Calculated mean nearest-neighbour distance and band gap of crystals that contain gallium

Here are 10 crystals that contain gallium, each with its mean nearest-neighbour distance and band gap as calculated with r2SCAN in VASP.

\begin{tabular}{lrrr}
\hline
crystal & structure & mean nearest-neighbour distance (Å) & band gap (eV) \\
\hline
Ti6GaSb & P-6m2 & 2.8707 & 0.00 \\
GaIn3Te4 & Cmcm & 2.8530 & 0.27 \\
GaAgRe2 & P4/mmm & 2.6343 & 0.00 \\
Ga2In2Sb3P & Amm2 & 2.5915 & 0.00 \\
GaIn4P5 & Imm2 & 2.4787 & 1.15 \\
GaAuSe2 & P3m1 & 2.4760 & 0.00 \\
NaGaS2 & I-42d & 2.4029 & 3.28 \\
Ga2CuPS2 & I-4m2 & 2.3111 & 0.78 \\
GaAgO2 & I-42d & 1.9827 & 0.37 \\
ScAl3Ga4N8 & Pm & 1.9210 & 3.20 \\
\hline
\end{tabular}

- Where the mean nearest-neighbour distance is larger, the band gap is usually smaller.
- GaIn3Te4 and GaAuSe2 run the other way. The mean nearest-neighbour distance of GaIn3Te4, at 2.8530 Å, is larger than the 2.4760 Å of GaAuSe2, yet the band gap of GaIn3Te4 is larger, at 0.27 eV against 0.00 eV.
- Here is a further case. GaAgO2 has a mean nearest-neighbour distance of 1.9827 Å and a band gap of 0.37 eV. GaIn4P5 has a larger mean nearest-neighbour distance of 2.4787 Å, yet its band gap is larger, at 1.15 eV.
- Of all entries, Ti6GaSb has the largest mean nearest-neighbour distance (2.8707 Å) and ScAl3Ga4N8 the smallest mean nearest-neighbour distance (1.9210 Å).